Values of electron affinity, ionisation energy and minimum direct gap for 15 films with (11-20) faces that contain phosphorus are given below. They were calculated with Quantum ESPRESSO 7.5 at the LDA level.

| crystal | crystal structure | film | electron affinity (eV) | ionisation energy (eV) | minimum direct gap (eV) |
|---|---|---|---|---|---|
| AlGa4P5(11-20) | R3m | 3.8 Å | 4.04 | 5.8 | 1.993 |
| GaInAsP(11-20) | R3m | 4.0 Å | 3.93 | 5.5 | 1.827 |
| GaBP2(11-20) | R3m | 3.5 Å | 4.37 | 5.8 | 1.502 |
| Ga2AsP(11-20) | R3m | 9.7 Å | 4.56 | 5.3 | 1.026 |
| Al2Ga2In2As5P(11-20) | – | 8 Å, P at the surface | 4.30 | 5.3 | 1.265 |
| Al5AsP4(11-20) | R3m | 7.8 Å | 4.60 | 5.8 | 1.442 |
| Al3GaAsP3(11-20) | R3m | 3.9 Å | 4.03 | 6.0 | 2.116 |
| GaAlP2(11-20) | P3m1 | 7.6 Å | 4.17 | 5.9 | 1.778 |
| AlB3As2P2(11-20) | R3m | 8.5 Å | 4.99 | 5.3 | 0.768 |
| Ga4BiSbP2(11-20) | – | 8 Å, Bi at the surface | 4.02 | 4.8 | 1.067 |
| AlGa2P3(11-20) | P3m1 | 7.7 Å | 4.52 | 5.7 | 1.445 |
| AlIn4As2P3(11-20) | R3m | 6.2 Å | 4.93 | 5.4 | 0.612 |
| Ga4SbAsP2(11-20) | – | 8 Å, As at the surface | 4.32 | 5.2 | 1.128 |
| Al3In2As3P2(11-20) | R3m | 4.0 Å | 3.95 | 5.7 | 1.950 |
| Al2In3AsP4(11-20) | R3m | 6.1 Å | 5.03 | 5.6 | 0.575 |

For Al3GaAsP3(11-20) the minimum direct gap is 2.116 eV, the largest value here. For Al2In3AsP4(11-20) it is 0.575 eV, the smallest value. In most cases, the crystal with the larger minimum direct gap has the smaller electron affinity. GaBP2(11-20) and Ga4BiSbP2(11-20) go against this tendency. GaBP2(11-20) has the larger minimum direct gap of the two (1.502 eV against 1.067 eV). Yet its electron affinity is larger: 4.37 eV against 4.02 eV. The same happens for Al3GaAsP3(11-20) and GaInAsP(11-20). Of the two, Al3GaAsP3(11-20) has the larger minimum direct gap (2.116 eV vs. 1.827 eV). Its electron affinity is still larger (4.03 eV vs. 3.93 eV). Mean minimum direct gap: 1.515 eV for the 10 crystals that contain gallium, 1.069 eV for the rest.